I ran PW91 calculations in GPAW for 9 crystals of space group C222 and collected their lattice parameter b and lattice parameter c in the table below.

| crystal | b (Å) | c (Å) |
|---|---|---|
| TiTa2Si6 | 8.3136 | 6.61 |
| TiNb2Si6 | 8.3197 | 6.61 |
| TiSi2O6 | 9.5024 | 5.87 |
| Hf2TiSi6 | 8.5436 | 6.79 |
| TiMo2Si6 | 8.1167 | 6.50 |
| Si2SnO6 | 9.6212 | 5.92 |
| HfSi2O6 | 9.9299 | 6.04 |
| TiV2Si6 | 8.0178 | 6.44 |
| Si2CO6 | 8.1937 | 5.29 |

Of all entries, HfSi2O6 comes out with the largest lattice parameter b (9.9299 Å). The smallest lattice parameter b is that of TiV2Si6, at 8.0178 Å. There is no clear tendency linking lattice parameter c and lattice parameter b among these entries. The 4 crystals that contain oxygen have a mean lattice parameter b of 9.3118 Å, the others one of 8.2623 Å.